Here we have 14 point defects in crystals that contain boron. Their change in volume per atom and distance to the site's neighbours were computed with PBEsol, using VASP 6.6.1.

```json
[
  {"crystal": "Mg2WB6", "crystal structure": "P6/mmm", "defect": "Cd-doped, cell of 36 atoms", "change in volume (%)": 1.478, "mean distance to neighbours (Å)": 2.565},
  {"crystal": "V3B2", "crystal structure": "P4/mbm", "defect": "Ti-doped, cell of 30 atoms", "change in volume (%)": 0.928, "mean distance to neighbours (Å)": 2.288},
  {"crystal": "Ba2Zr6BCl17", "crystal structure": "I4/m", "defect": "S-doped, cell of 26 atoms", "change in volume (%)": -0.311, "mean distance to neighbours (Å)": 2.461},
  {"crystal": "BAs", "crystal structure": "zinc blende", "defect": "Zn-doped, cell of 32 atoms", "change in volume (%)": 3.087, "mean distance to neighbours (Å)": 2.287},
  {"crystal": "In2B2AsP3", "crystal structure": "Pm", "defect": "Zn-doped, cell of 32 atoms", "change in volume (%)": -2.612, "mean distance to neighbours (Å)": 2.307},
  {"crystal": "LaB6", "crystal structure": "Pm-3m", "defect": "Zr-doped, cell of 56 atoms", "change in volume (%)": -0.344, "mean distance to neighbours (Å)": 3.080},
  {"crystal": "Ga3InB2P6", "crystal structure": "P3m1", "defect": "Ge-doped, cell of 36 atoms", "change in volume (%)": 0.312, "mean distance to neighbours (Å)": 2.336},
  {"crystal": "MoB", "crystal structure": "Cmcm", "defect": "W-doped, cell of 28 atoms", "change in volume (%)": 0.068, "mean distance to neighbours (Å)": 2.345},
  {"crystal": "ScCo3B2", "crystal structure": "P6/mmm", "defect": "Hf-doped, cell of 36 atoms", "change in volume (%)": -0.093, "mean distance to neighbours (Å)": 2.822},
  {"crystal": "BN", "crystal structure": "zinc blende", "defect": "P-doped, cell of 54 atoms", "change in volume (%)": 3.395, "mean distance to neighbours (Å)": 1.772},
  {"crystal": "B7P2N5", "crystal structure": "R3m", "defect": "14.3% Si", "change in volume (%)": 6.665, "mean distance to neighbours (Å)": 2.105},
  {"crystal": "ZnIr2B2", "crystal structure": "I4/mmm", "defect": "Al-doped, cell of 25 atoms", "change in volume (%)": 0.301, "mean distance to neighbours (Å)": 2.739},
  {"crystal": "MnCoB4", "crystal structure": "Pmm2", "defect": "Ru-doped, cell of 24 atoms", "change in volume (%)": 2.151, "mean distance to neighbours (Å)": 2.143},
  {"crystal": "LuBO3", "crystal structure": "R-3c", "defect": "25% Zn", "change in volume (%)": 3.873, "mean distance to neighbours (Å)": 1.831}
]
```

As a rule, crystals with a larger distance to the site's neighbours here have a smaller change in volume per atom, though not every pair follows it. The tendency does not hold for Al-doped ZnIr2B2 compared with Zn-doped In2B2AsP3. Although the distance to the site's neighbours of Al-doped ZnIr2B2 is larger, at 2.739 Å against 2.307 Å, its change in volume per atom of 0.301 % is larger than the -2.612 % of Zn-doped In2B2AsP3. For B7P2N5 with 14.3% Si the distance to the site's neighbours is 2.105 Å, for Ru-doped MnCoB4 it is 2.143 Å, which is nearly the same. The change in volume per atom, however, is 6.665 % for B7P2N5 with 14.3% Si and 2.151 % for Ru-doped MnCoB4.